# Screening results: Debye temperature, mean nearest-neighbour distance and shear modulus for crystals that contain yttrium

Here are 14 crystals that contain yttrium with their Debye temperature, mean nearest-neighbour distance and shear modulus. Every value was computed with PET-OMat-S, and the runs were done in UPET 0.3.1.

```
crystal             elastic Debye temperature (K)  mean nearest-neighbour distance (Å)  shear modulus (GPa)
Y3Pt4 (R-3)                                 188.4                               2.8621                28.38
YCdPt (I4mm)                                205.3                               2.9523                29.75
CaY2Te3Se (Pm)                              220.6                               2.9987                22.46
YPt4B (P6/mmm)                              274.8                               2.4484                64.80
Y2Re4SiGeC2 (Amm2)                          340.1                               2.2168                71.43
NaYNi4Si2 (P-6m2)                           342.1                               2.4567                35.01
YIn3C3 (P6_3/mmc)                           413.4                               2.3353                68.48
YScInN3 (Imm2)                              549.2                               2.3104                94.03
Y6ScInN8 (R-3m)                             573.1                               2.4057               104.50
Y2Al3GaN6 (P1)                              582.5                               1.9662                74.86
Y3Al4N7 (C2/m)                              648.0                               2.0720                95.53
Y3Sc4AlN8 (Pm)                              687.9                               2.2238               114.32
YSc2Al3N6 (Cm)                              718.1                               2.0969               102.14
YSc4AlN6 (Cm)                               759.5                               2.2122               123.26
```

Sorting the table by shear modulus shows that the Debye temperature mostly increases along with it, in the sense that a higher shear modulus tends to go with a higher Debye temperature. An exception to this trend shows up with Y6ScInN8 and Y3Al4N7. Although Y6ScInN8 has the higher shear modulus of the two (104.50 GPa against 95.53 GPa), its Debye temperature is lower, at 573.1 K against 648.0 K.